The table below lists the effective hole mass and volume per atom of 11 crystals that contain phosphorus, all calculated with WC in Quantum ESPRESSO.

| crystal | hole mass (mₑ) | volume per atom (Å³) |
|---|---|---|
| B2PN (Pmc2_1) | 0.3 | 8.595 |
| B2PN (P-4m2) | 0.3 | 8.627 |
| B6P (R-3m) | 0.7 | 8.697 |
| Al2PN (Pmc2_1) | 0.4 | 14.766 |
| CaBe2P2 (P-3m1) | 0.3 | 15.696 |
| AlP (zinc blende) | 0.3 | 20.465 |
| Al3InP4 (P-43m) | 0.3 | 21.562 |
| GaInP2 (P3m1) | 0.2 | 22.726 |
| AlInP2 (P-4m2) | 0.2 | 22.757 |
| AlIn3P4 (P-43m) | 0.2 | 24.034 |
| InP (zinc blende) | 0.1 | 25.405 |

On the whole, crystals with a larger volume per atom have a smaller effective hole mass, though the rule is not strict. One pair that breaks the pattern is Al2PN and B2PN (Pmc2_1). Although Al2PN has a larger volume per atom (14.766 Å³, compared with 8.595 Å³ for B2PN (Pmc2_1)), its effective hole mass is larger (0.4 mₑ, compared with 0.3 mₑ). No crystal in the table has a volume per atom above that of InP, which comes to 25.405 Å³, and none falls below that of B2PN (Pmc2_1), at 8.595 Å³. B2PN (Pmc2_1) (8.595 Å³) and B6P (8.697 Å³) are a near match in volume per atom. In effective hole mass, however, they stand well apart, at 0.3 mₑ and 0.7 mₑ.